## The volumes per atom of crystals of space group Im-3m that contain oxygen

Using PBE in the unnamed code, I worked out the volumes per atom for 10 crystals of space group Im-3m that contain oxygen, and these calculated values make up the table below. The mean atomic mass in the table is not a calculated result, as it follows directly from the chemical formula. The volumes here come from PBE, which usually overestimates them a little, so the densities are likely to be slightly low.

| crystal | mean atomic mass (u) | volume per atom (Å³) |
|---|---|---|
| SiO3 | 19 | 8.53 |
| Ti16N15O | 31 | 9.61 |
| Cu3O | 52 | 12.41 |
| GaO3 | 29 | 9.01 |
| Ni3O | 48 | 11.36 |
| MgO3 | 18 | 9.14 |
| OsO3 | 60 | 8.99 |
| TeO4 | 38 | 11.44 |
| Pb3O | 159 | 27.10 |
| Bi4O | 170 | 27.78 |

Broadly speaking, the mean atomic mass and the volume per atom rise together, though there are some exceptions. OsO3 goes against this. Its mean atomic mass is higher than that of Ti16N15O (60 u against 31 u), yet its volume per atom is smaller (8.99 Å³ against 9.61 Å³).